## Table of density and volume per atom for crystals of space group Pmc2_1

Below you find the density and volume per atom of 13 crystals of space group Pmc2_1. None of these values were measured. They were calculated with PET-MAD-S 1.6 in UPET 0.3.1.

| crystal | density (g/cm³) | volume per atom (Å³) |
|---|---|---|
| CdZnS2 | 4.50 | 22.30 |
| PtIrSi2 | 12.55 | 14.67 |
| TiPdSi2 | 5.94 | 14.72 |
| GaInAs2 | 5.43 | 25.57 |
| HfCo2MoSi2 | 9.39 | 13.22 |
| WMoN2 | 12.64 | 10.11 |
| PdPtSi2 | 9.94 | 14.94 |
| Si3Ge | 3.13 | 20.78 |
| Ni2SiGe | 7.17 | 12.62 |
| ZnInNO | 6.31 | 13.82 |
| Zn2SO | 4.86 | 15.28 |
| Mg2SeS | 2.71 | 24.49 |
| FeNiB2 | 7.29 | 7.75 |

There is a tendency in the table. Crystals with a higher density generally show a smaller volume per atom. It holds for most crystals, but not necessarily for all. Here is one exception. The density of PtIrSi2 is 12.55 g/cm³, and that of Ni2SiGe is 7.17 g/cm³. So PtIrSi2 has the higher density. But the volume per atom of PtIrSi2 is larger: 14.67 Å³, compared with 12.62 Å³ for Ni2SiGe. Why is PtIrSi2 denser than Ni2SiGe? Its atoms take up more room, so that is not the answer. The answer is mass. The atoms of PtIrSi2 weigh 110.9 u on average, and those of Ni2SiGe weigh 54.5 u. Density is mean atomic mass over volume per atom, and here the mass wins. Likewise, GaInAs2 and Si3Ge do not fit the tendency. The density of GaInAs2, 5.43 g/cm³, is higher than the 3.13 g/cm³ of Si3Ge. Even so, GaInAs2 has the larger volume per atom. Its value is 25.57 Å³, while Si3Ge has 20.78 Å³. At first this result may look odd. The crystal GaInAs2 has the larger volume per atom, but it is denser than Si3Ge. The explanation is the mean atomic mass: 83.6 u for GaInAs2 and 39.2 u for Si3Ge. Density is mean atomic mass over volume per atom. So the heavier atoms of GaInAs2 account for its higher density. Let us start with the density. WMoN2 has the highest density in the table, at 12.64 g/cm³. Mg2SeS has the lowest, at 2.71 g/cm³.